## Crystals of two elements: densities of states near the Fermi level

For 9 crystals of two elements, the table gives the densities of states near the Fermi level as calculated with PBEsol in SIESTA. Before these calculations, the crystal structures had been relaxed with PBE. Mean atomic mass is fixed by the formula and is not a result of the calculations.

<table>
<tr><th>crystal</th><th>structure</th><th>mean atomic mass (u)</th><th>DOS within 0.2 eV of the Fermi level (states/eV per atom)</th></tr>
<tr><td>CuSn4</td><td>Ccce</td><td>107.7</td><td>0.45</td></tr>
<tr><td>Ni2Si</td><td>P6_3/mmc</td><td>48.5</td><td>0.59</td></tr>
<tr><td>AlCu5</td><td>P2/m</td><td>57.5</td><td>0.32</td></tr>
<tr><td>SiC</td><td>NiAs type</td><td>20.0</td><td>0.12</td></tr>
<tr><td>TiC</td><td>P3m1</td><td>29.9</td><td>0.57</td></tr>
<tr><td>Co2Si</td><td>P6_3/mmc</td><td>48.7</td><td>0.97</td></tr>
<tr><td>Nb2Mo3</td><td>C2/m</td><td>94.7</td><td>0.55</td></tr>
<tr><td>AlCu3</td><td>Pmmn</td><td>54.4</td><td>0.33</td></tr>
<tr><td>Ga2Au</td><td>I4/mcm</td><td>112.1</td><td>0.34</td></tr>
</table>

The density of states near the Fermi level says little about the mean atomic mass in this set of crystals. The highest density of states near the Fermi level belongs to Co2Si at 0.97 states/eV per atom, the lowest density of states near the Fermi level to SiC at 0.12 states/eV per atom.